### Table of estimated Vickers hardness, mean nearest-neighbour distance and Poisson's ratio: crystals of three elements

VASP calculations with PBEsol gave the estimated Vickers hardness, mean nearest-neighbour distance and Poisson's ratio of the 15 crystals of three elements set out in the table.

```
crystal,structure,estimated Vickers hardness (GPa),mean nearest-neighbour distance (Å),Poisson's ratio
AlIn3Sb4,P-4m2,3.3,2.77,0.29
AlIn3Sb4,Pmm2,3.3,2.75,0.29
In5As4P,I-4m2,4.1,2.61,0.29
Ga4Sb3As,P-43m,4.9,2.55,0.25
AlInAs2,P3m1,4.7,2.51,0.29
Si4GeSn3,P-43m,6.2,2.50,0.24
Al5As4P,R3m,6.1,2.43,0.27
Al6As5P,Cm,6.1,2.42,0.27
Ga4InP5,Cm,7.2,2.37,0.25
AlB3Sb4,Amm2,7.9,2.33,0.24
Si5Ge2C,P-42m,10.0,2.14,0.24
Al2PN,Pmc2_1,9.6,2.03,0.29
B4SbP3,P-43m,19.9,2.02,0.16
Ge2SnN4,P2_1/m,8.4,1.86,0.34
B3P2N,P3m1,23.2,1.77,0.19
```

Nearly matching mean nearest-neighbour distance values, 2.03 Å for Al2PN and 2.02 Å for B4SbP3, sit alongside a clear difference in estimated Vickers hardness, 9.6 GPa against 19.9 GPa. By and large, the estimated Vickers hardness falls as the mean nearest-neighbour distance rises. Crystals whose mean nearest-neighbour distance is larger tend to have an estimated Vickers hardness that is lower. It does not hold for Si5Ge2C against Ge2SnN4: mean nearest-neighbour distance 2.14 Å against 1.86 Å, but estimated Vickers hardness 10.0 GPa against 8.4 GPa, so the estimated Vickers hardness of Si5Ge2C is higher.